# Extinction coefficient at 193 nm and refractive index at 589 nm for crystals that contain nitrogen: calculated values

For 8 crystals that contain nitrogen, the extinction coefficient at 193 nm and refractive index at 589 nm were calculated with r2SCAN (shifted to the DD-RSH-CAM gap), using VASP, and are collected in the following table. No calculation was needed for the mean atomic mass, since it follows from the formula.

| crystal | structure | extinction coefficient at 193 nm | refractive index at 589 nm | mean atomic mass (u) |
|---|---|---|---|---|
| Si2PN3 | P2_1 | 1.3 | 2.6 | 22 |
| Si5SnN8 | Pm | 0.1 | 1.9 | 27 |
| ScN | zinc blende | 1.1 | 2.4 | 29 |
| ZnSiN2 | Pna2_1 | 0.1 | 2.1 | 30 |
| Ge2PN3 | P2_1 | 1.8 | 3.2 | 36 |
| Sc3Ga5N8 | I-4m2 | 1.7 | 2.4 | 37 |
| BaHfN2O8 | P-3m1 | 0.0 | 1.7 | 39 |
| GaN | zinc blende | 0.4 | 2.2 | 42 |

The refractive index at 589 nm ranges from 1.7 for BaHfN2O8 to 3.2 for Ge2PN3. The extinction coefficient at 193 nm and the refractive index at 589 nm broadly rise together: the crystals with a higher extinction coefficient at 193 nm mostly have a higher refractive index at 589 nm. This does not hold for Sc3Ga5N8 and Si2PN3. The extinction coefficient at 193 nm of Sc3Ga5N8 is higher (1.7 against 1.3), but its refractive index at 589 nm is lower, at 2.4 against 2.6.